# Gap between filled and empty levels and substitution energy of nitrogen-doped crystals that contain phosphorus

Calculations with PBE in Quantum ESPRESSO 7.5 gave gap between filled and empty levels and substitution energy for 8 nitrogen-doped crystals that contain phosphorus, as tabulated below.

```json
[
  {"crystal": "In2PO5", "crystal structure": "P-1", "defect": "N-doped, cell of 32 atoms", "gap between filled and empty levels (eV)": 0.373, "substitution energy (eV)": 4.285},
  {"crystal": "Li2PdP2O7", "crystal structure": "Imma", "defect": "N-doped, cell of 24 atoms", "gap between filled and empty levels (eV)": 0.000, "substitution energy (eV)": 4.054},
  {"crystal": "Ga3In3As4P2", "crystal structure": "C222", "defect": "N-doped, cell of 24 atoms", "gap between filled and empty levels (eV)": 0.030, "substitution energy (eV)": 1.461},
  {"crystal": "In4AsP3", "crystal structure": "Pm", "defect": "N-doped, cell of 32 atoms", "gap between filled and empty levels (eV)": 0.000, "substitution energy (eV)": 1.380},
  {"crystal": "Ga3As2P", "crystal structure": "Cm", "defect": "N-doped, cell of 36 atoms", "gap between filled and empty levels (eV)": 0.108, "substitution energy (eV)": 1.329},
  {"crystal": "AlGa3P4", "crystal structure": "Amm2", "defect": "N-doped, cell of 32 atoms", "gap between filled and empty levels (eV)": 0.919, "substitution energy (eV)": 1.070},
  {"crystal": "AlGa2AsP2", "crystal structure": "Imm2", "defect": "N-doped, cell of 30 atoms", "gap between filled and empty levels (eV)": 1.016, "substitution energy (eV)": 0.515},
  {"crystal": "AlP", "crystal structure": "zinc blende", "defect": "N-doped, cell of 32 atoms", "gap between filled and empty levels (eV)": 1.400, "substitution energy (eV)": -0.156}
]
```

Substitution energy is highest for N-doped In2PO5 (4.285 eV) and lowest for N-doped AlP (-0.156 eV). Crystals with a larger gap between filled and empty levels mostly have a lower substitution energy. The tendency does not hold for N-doped In2PO5 and N-doped In4AsP3. With gap between filled and empty levels values of 0.373 eV and 0.000 eV, the substitution energy of N-doped In2PO5 is higher: 4.285 eV against 1.380 eV. Energies are for neutral defects, referenced to the pure elements as the source and sink of atoms.